Computed longitudinal speed of sound and bulk modulus for crystals of space group Cm that contain oxygen

Calculations with PBEsol, run in the unnamed plane-wave code, provide the longitudinal speed of sound and bulk modulus of the 9 crystals of space group Cm that contain oxygen below.

| crystal | longitudinal speed of sound (km/s) | bulk modulus (GPa) |
|---|---|---|
| MgZn3Cd2O6 | 5.33 | 122.87 |
| Zn2AlAgSO3 | 5.35 | 112.44 |
| MgZnCdO3 | 5.54 | 121.27 |
| Mg2Zn3CdO6 | 5.90 | 127.21 |
| NbIn2SbO8 | 6.01 | 153.12 |
| NbGa2SbO8 | 6.84 | 172.05 |
| TaAl2SbO8 | 7.09 | 181.26 |
| TaNbAl2O8 | 7.43 | 189.51 |
| NbAl2SbO8 | 7.75 | 178.41 |

TaNbAl2O8 shows the highest bulk modulus in the table, at 189.51 GPa, while Zn2AlAgSO3 shows the lowest bulk modulus, at 112.44 GPa. The bulk modulus and the longitudinal speed of sound mostly rise together: a higher bulk modulus usually comes with a higher longitudinal speed of sound. MgZn3Cd2O6 runs against this trend. Its bulk modulus is higher than that of Zn2AlAgSO3 (122.87 GPa against 112.44 GPa), yet its longitudinal speed of sound is lower (5.33 km/s against 5.35 km/s). The bulk modulus drops steadily along NbAl2SbO8 178.41 GPa, NbGa2SbO8 172.05 GPa, NbIn2SbO8 153.12 GPa, where a single element descends its group. The 4 crystals that contain zinc have a mean bulk modulus of 120.95 GPa, the others a mean of 174.87 GPa.